**Films with (100) faces: mean nearest-neighbour distance and surface energy**

Below are 10 films with (100) faces with their mean nearest-neighbour distance and surface energy, all calculated with PBE using GPAW.

| crystal | crystal structure | film | mean nearest-neighbour distance (Å) | surface energy (J/m²) |
|---|---|---|---|---|
| MnCrB8(100) | C2/m | 8.1 Å | 1.778 | 3.8 |
| HfO2(100) | P4_2/mnm | 4.9 Å | 1.979 | 1.2 |
| MnP(100) | Pnma | 10.4 Å | 2.288 | 2.4 |
| VCoSi(100) | Pnma | 6.0 Å | 2.319 | 3.1 |
| TiSi(100) | Pnma | 9.8 Å | 2.465 | 2.3 |
| Al4CuPt(100) | I422 | 12.3 Å | 2.537 | 1.3 |
| LaRhGe3(100) | I4mm | 6.7 Å | 2.600 | 0.9 |
| AlGa2Sb3(100) | I-4m2 | 4.4 Å | 2.639 | 0.4 |
| BaCdSbF(100) | P4/nmm | 9.3 Å | 2.729 | 0.5 |
| Na2Au3(100) | Immm | 9.5 Å | 2.842 | 0.5 |

Crystals with a higher surface energy mostly have a smaller mean nearest-neighbour distance. VCoSi(100) and HfO2(100) go against it. Although the surface energy of VCoSi(100) (3.1 J/m²) is higher than that of HfO2(100) (1.2 J/m²), its mean nearest-neighbour distance (2.319 Å) is larger than the 1.979 Å of HfO2(100). The mean nearest-neighbour distance ranges from 1.778 Å for MnCrB8(100) to 2.842 Å for Na2Au3(100).